The table below covers 10 crystals of four elements. The minimum direct gaps in it were calculated with PBEsol, using Quantum ESPRESSO. The mean atomic mass isn't something we calculated. It follows directly from the formula. So a word of caution: whether every crystal here can be made is not something these calculations show, and a few are known only on paper.

| crystal | mean atomic mass (u) | minimum direct gap (eV) |
|---|---|---|
| Li2NbVO6 (R-3) | 25.4 | 1.42 |
| Ca3NbAlO7 (I4mm) | 29.3 | 1.07 |
| Al5GaP4N2 (Cm) | 29.7 | 0.21 |
| Zn2PHS5 (P-1) | 35.9 | 2.26 |
| Mg2ZnCdO4 (Amm2) | 36.3 | 1.49 |
| BaSc2HfO6 (P4/mmm) | 50.2 | 1.64 |
| NaLiB2Br8 (Amm2) | 57.6 | 4.52 |
| KHf2BiO6 (I-42m) | 70.1 | 2.45 |
| TaSn2BiO6 (Amm2) | 72.3 | 2.12 |
| Rb2CdPbBr6 (P4/mmm) | 97.0 | 1.85 |

Among these crystals, NaLiB2Br8 has the largest minimum direct gap, 4.52 eV, while Al5GaP4N2 has the smallest, 0.21 eV. A crystal with a higher mean atomic mass here usually also has a larger minimum direct gap, though it isn't a strict rule. If you compare Rb2CdPbBr6 with NaLiB2Br8, it goes against the trend. Rb2CdPbBr6 has the higher mean atomic mass (97.0 u against 57.6 u), and still its minimum direct gap (1.85 eV) is smaller than that of NaLiB2Br8 (4.52 eV).